### A table of crystals of space group I4/mmm with their density of states near the Fermi level, density and volume per atom

Below are the density of states near the Fermi level, density and volume per atom of 8 crystals of space group I4/mmm. We calculated them with WC, using SIESTA. Mean atomic mass comes from the chemical formula alone. No calculation was needed for it.

\begin{tabular}{lrrrr}
\hline
crystal & DOS within 0.2 eV of the Fermi level (states/eV per atom) & density (g/cm³) & mean atomic mass (u) & volume per atom (Å³) \\
\hline
RhRu4 & 1.1 & 12.4 & 101.44 & 13.61 \\
PtRu4 & 1.0 & 14.3 & 119.87 & 13.90 \\
LaC2 & 0.3 & 5.4 & 54.31 & 16.58 \\
Al4CuMo & 0.2 & 4.2 & 44.57 & 17.57 \\
BaRh2As2 & 0.7 & 7.8 & 98.60 & 20.96 \\
SrCd4 & 0.5 & 6.9 & 107.45 & 25.75 \\
V2S5 & 0.6 & 2.2 & 37.45 & 28.54 \\
La & 2.0 & 6.7 & 138.91 & 34.57 \\
\hline
\end{tabular}

Here mean atomic mass and density mostly rise together. A higher mean atomic mass usually comes with a higher density. Compare La and RhRu4. La has the higher mean atomic mass, 138.91 u against 101.44 u. But its density, 6.7 g/cm³, is lower than the 12.4 g/cm³ of RhRu4. Why is La less dense than RhRu4, despite heavier atoms? Each atom takes up 34.57 Å³, against 13.61 Å³. The extra room outweighs the extra mass. Density is mass per atom divided by volume per atom.